The following 10 point defects in crystals that contain gallium are listed with their maximum shift of a host atom, maximum gap near the Fermi level, outward shift of the neighbours and defect formation energy, as calculated in VASP 6.6.1 with PBEsol.

| crystal | crystal structure | defect | max. shift of a host atom (Å) | max. gap near the Fermi level (eV) | mean outward shift of neighbours (Å) | defect formation energy (eV) |
|---|---|---|---|---|---|---|
| MgScGaO4 | R3m | O vacancy (next to 1 Ga and 3 Sc), cell of 27 atoms | 0.89 | 2.256 | -0.1 | 4.9 |
| Al2Ga2SiO8 | C2/m | O vacancy (next to 1 Ga and 2 Si), cell of 25 atoms | 0.42 | 2.670 | -0.1 | 4.9 |
| GaIn5N6 | P3m1 | N vacancy (site 6 of 6), cell of 35 atoms | 0.15 | 0.237 | -0.1 | 1.8 |
| AlGaIn2N4 | P3m1 | Al-on-Ga antisite (site 1 of 2), cell of 48 atoms | 0.05 | 0.203 | -0.1 | -1.6 |
| MgGaInO4 | R3m | In-on-Ga antisite, cell of 28 atoms | 0.13 | 1.963 | 0.1 | 1.4 |
| Ga3AsP2 | P3m1 | As-on-P antisite (site 2 of 2), cell of 24 atoms | 0.08 | 1.157 | 0.1 | 0.2 |
| ScAl2GaN4 | Cm | Ga-on-Sc antisite, cell of 32 atoms | 0.10 | 2.958 | -0.1 | 1.9 |
| Ga2AsP | P3m1 | Ga-on-P antisite (site 2 of 3), cell of 36 atoms | 0.06 | 0.439 | 0.0 | 2.3 |
| Al4GaAs5 | I-4 | Ga-on-Al antisite, cell of 30 atoms | 0.00 | 1.342 | 0.0 | 0.3 |
| Al3GaO6 | Cm | Al vacancy (site 3 of 3), cell of 29 atoms | 0.41 | 3.868 | 0.2 | 12.8 |

Maximum shift of a host atom ranges from 0.00 Å for the Ga-on-Al antisite in Al4GaAs5 to 0.89 Å for the O vacancy in MgScGaO4. Maximum shift of a host atom and defect formation energy tend to rise together: where maximum shift of a host atom is larger, defect formation energy is mostly higher. One exception: the In-on-Ga antisite in MgGaInO4, with maximum shift of a host atom 0.13 Å, has a defect formation energy of 1.4 eV, while the Ga-on-P antisite in Ga2AsP, with maximum shift of a host atom 0.06 Å, has 2.3 eV. So the In-on-Ga antisite in MgGaInO4 has the larger maximum shift of a host atom but its defect formation energy is lower. Of the crystals listed, 4 contain oxygen. Their mean maximum shift of a host atom is 0.46 Å, against 0.07 Å for the others. Defect energies are for neutral defects, with atoms exchanged with the pure elements.